## Crystals that contain antimony compared by maximum zone-centre phonon frequency without LO shift, density and Debye temperature

For 20 crystals that contain antimony, the table gives maximum zone-centre phonon frequency without LO shift, density and Debye temperature. The values come from SevenNet-0 calculations that I run in SevenNet.

| crystal | structure | max. phonon at Γ, no LO shift (cm⁻¹) | density (g/cm³) | elastic Debye temperature (K) |
|---|---|---|---|---|
| W3Sb7 | Im-3m | 170 | 10.4 | 204 |
| Y3Ga2Ir2Sb2 | C2/m | 207 | 8.9 | 190 |
| Gd2AuSb4 | P-4m2 | 152 | 8.7 | 138 |
| La4BiSb | I4mm | 107 | 7.3 | 148 |
| In3SbO6 | R3 | 547 | 6.8 | 345 |
| Ba3CdSb2O9 | P-3m1 | 708 | 6.7 | 399 |
| BaTaSbO6 | P312 | 682 | 6.1 | 316 |
| AlIn3Tl2Sb6 | C222 | 255 | 5.7 | 137 |
| AlIn5Sb6 | Cm | 270 | 5.2 | 159 |
| In3SbAsP | Imm2 | 274 | 5.2 | 181 |
| In6Sb2AsP3 | Pm | 289 | 5.1 | 188 |
| GaIn3Sb2P2 | R3m | 336 | 5.0 | 192 |
| Ga3InSb2P2 | R3m | 344 | 4.9 | 220 |
| Cd2SbBr | P3m1 | 177 | 4.9 | 113 |
| K2NbSbO6 | P4/mmm | 759 | 4.9 | 653 |
| AlGa3SbAs3 | Pm | 307 | 4.8 | 248 |
| KSbO2 | R-3m | 385 | 4.7 | 318 |
| GaAlSb2 | R3m | 280 | 4.7 | 203 |
| Al6Sb5As | P3m1 | 306 | 4.0 | 236 |
| Al4SbAs2P | R3m | 416 | 3.5 | 315 |

On the whole, the Debye temperature rises with the maximum zone-centre phonon frequency without LO shift: where the maximum zone-centre phonon frequency without LO shift is higher, the Debye temperature tends to be higher too. Compare In3SbAsP with W3Sb7. The maximum zone-centre phonon frequency without LO shift is 274 cm⁻¹ for In3SbAsP and 170 cm⁻¹ for W3Sb7. The Debye temperature is 181 K and 204 K. So In3SbAsP has the higher maximum zone-centre phonon frequency without LO shift and yet the lower Debye temperature.

Cd2SbBr and La4BiSb break the trend too: Cd2SbBr has the higher maximum zone-centre phonon frequency without LO shift (177 cm⁻¹ against 107 cm⁻¹), yet its Debye temperature of 113 K is lower than the 148 K of La4BiSb. The mean Debye temperature is 406 K among the crystals that contain oxygen (there are 5) and 191 K among the others. The Debye temperature ranges from 113 K for Cd2SbBr up to 653 K for K2NbSbO6.